All values below come from EAM calculations in LAMMPS 22 Jul 2025 and give the elastic constant C11, maximum zone-centre phonon frequency without LO shift and lattice parameter c of 8 crystals of the WC type.

```
crystal,C11 (GPa),"max. phonon at Γ, no LO shift (cm⁻¹)",c (Å)
CoCu,236,294.0,4.1774
CoPt,336,269.1,4.1273
NiPd,228,248.1,4.3273
FePd,250,239.7,4.3360
TaCu,76,238.4,4.3574
CoAg,226,237.3,4.4327
NiAg,177,226.1,4.4330
CuAg,161,212.8,4.4275
```

The highest maximum zone-centre phonon frequency without LO shift belongs to CoCu (294.0 cm⁻¹), the lowest to CuAg (212.8 cm⁻¹). As a rule, where the maximum zone-centre phonon frequency without LO shift is higher, the lattice parameter c is smaller. Compare CoCu with CoPt: the maximum zone-centre phonon frequency without LO shift of CoCu is higher at 294.0 cm⁻¹ (against 269.1 cm⁻¹), but its lattice parameter c of 4.1774 Å is larger than the 4.1273 Å of CoPt. Splitting the table gives a mean maximum zone-centre phonon frequency without LO shift of 266.8 cm⁻¹ for the 3 crystals that contain cobalt and 233.0 cm⁻¹ for the rest.